For 9 point defects in crystals that contain tungsten we tabulate the defect formation energy and density of states near the Fermi level. These are computed results, obtained with PBE using Quantum ESPRESSO.

\begin{tabular}{lrrrr}
\hline
crystal & crystal structure & defect & defect formation energy (eV) & DOS within 0.4 eV of the Fermi level (states/eV per atom) \\
\hline
W3MoSi7Ge & I4mm & Ge-on-W antisite (next to 2 Ge and 8 Si), cell of 24 atoms & 4.932 & 0.3 \\
NbW2Mo2 & I4mm & Nb vacancy, cell of 24 atoms & 4.376 & 0.6 \\
WSi2 & I4/mmm & F interstitial, cell of 28 atoms & 3.706 & 0.2 \\
Ta7W & Im-3m & W vacancy, cell of 31 atoms & 3.336 & 1.2 \\
CrWB8 & C2/m & B vacancy (site 1 of 4), cell of 29 atoms & 2.808 & 0.3 \\
AgW3 & P2/m & Ag-on-W antisite (site 2 of 2), cell of 24 atoms & 1.630 & 0.6 \\
WN & wurtzite & N vacancy, cell of 35 atoms & 1.375 & 0.7 \\
W & bcc & O interstitial, cell of 33 atoms & 0.919 & 0.5 \\
WSiGe2O8 & Immm & Si-on-Ge antisite, cell of 24 atoms & -2.386 & 0.2 \\
\hline
\end{tabular}

The density of states near the Fermi level and the defect formation energy show no obvious connection across these crystals. The mean density of states near the Fermi level is 0.2 states/eV per atom among the 3 crystals that contain silicon and 0.7 states/eV per atom among those that do not. The energies below are for neutral defects, where atoms are exchanged with the pure elements.